## Maximum atomic spin moment and defect formation energy of point defects in crystals that contain aluminium

Calculated values, PBE in GPAW: maximum atomic spin moment and defect formation energy for 13 point defects in crystals that contain aluminium, one row per crystal.

| crystal | crystal structure | defect | max. spin moment of an atom (μB) | defect formation energy (eV) |
|---|---|---|---|---|
| AlInO3 | P6_3/mmc | F interstitial, cell of 31 atoms | 0.175 | -0.256 |
| Al2Co | CdI2 type | H interstitial, cell of 28 atoms | 0.623 | 0.075 |
| Al3FeCo4 | Im-3m | Al-on-Co antisite, cell of 32 atoms | 2.610 | 0.926 |
| MnAl4Cu | I422 | Al-on-Cu antisite, cell of 24 atoms | 1.564 | 0.960 |
| GaAlSb2 | R3m | Ga-on-Sb antisite (next to 3 Al and 1 Ga), cell of 28 atoms | 0.003 | 1.844 |
| Al6C3N2 | R-3m | C vacancy (4-fold site), cell of 32 atoms | 0.000 | 2.134 |
| Al4C3 | C2/m | C vacancy (6-fold site), +1.2% biaxial strain in the (11-20) plane, cell of 27 atoms | 0.000 | 2.182 |
| Al4SbAs2P | Pm | As interstitial, cell of 33 atoms | 0.200 | 2.575 |
| Al6SbAs5 | P3m1 | Al vacancy (site 4 of 6), cell of 35 atoms | 0.058 | 3.272 |
| Al5AsP4 | I-4 | Al-on-As antisite, cell of 40 atoms | 0.193 | 3.929 |
| AlB2N3 | Cm | N vacancy (next to 2 B), cell of 29 atoms | 0.067 | 5.138 |
| AlF3 | Cmcm | F vacancy (site 4 of 4), cell of 23 atoms | 0.100 | 6.653 |
| AlN | wurtzite | Al vacancy, cell of 35 atoms | 0.219 | 9.101 |

Sorting by the maximum atomic spin moment does not bring the defect formation energy into any recognisable order.

Defect energies are for neutral defects, with atoms exchanged with the pure elements.